I ran CHGNet 0.3.0 calculations in the chgnet package for 14 crystals that contain silicon, and the table gives their shear modulus and bulk modulus.

```
crystal            shear modulus (GPa)  bulk modulus (GPa)
SiGe (rock salt)                  22.1                98.3
OsSi (P2_13)                      22.9               189.6
WSi2 (P6_422)                     23.1               135.2
SiO2 (P6_222)                     33.0               131.2
SiO2 (P3_121)                     37.8                45.0
TiZn4SiO8 (F-43m)                 40.2               178.5
MoSi2 (I4/mmm)                    40.8               217.1
Si3GeC4 (P-43m)                   49.4               171.8
Y2Si2O7 (C2/m)                    50.5               135.4
Hf2WSiO8 (P2)                     59.5               195.7
HfWSi2O8 (Pm)                     78.1               216.6
SnSiO4 (Cmmm)                     84.7               212.7
Si3N4 (I-43d)                    123.2               223.0
Si3N4 (Fd-3m)                    143.3               244.8
```

Of the crystals in the table, Si3N4 (Fd-3m) has the highest bulk modulus, at 244.8 GPa, and SiO2 (P3_121) has the lowest bulk modulus, at 45.0 GPa. Where the shear modulus is higher, the bulk modulus is mostly higher too. An exception to this is SiO2 (P3_121). Its shear modulus (37.8 GPa) is higher than that of OsSi (22.9 GPa), yet its bulk modulus (45.0 GPa) is lower than the 189.6 GPa of OsSi. Another exception concerns Hf2WSiO8 and MoSi2: Hf2WSiO8 has the higher shear modulus (59.5 GPa against 40.8 GPa), yet its bulk modulus of 195.7 GPa is lower than the 217.1 GPa of MoSi2.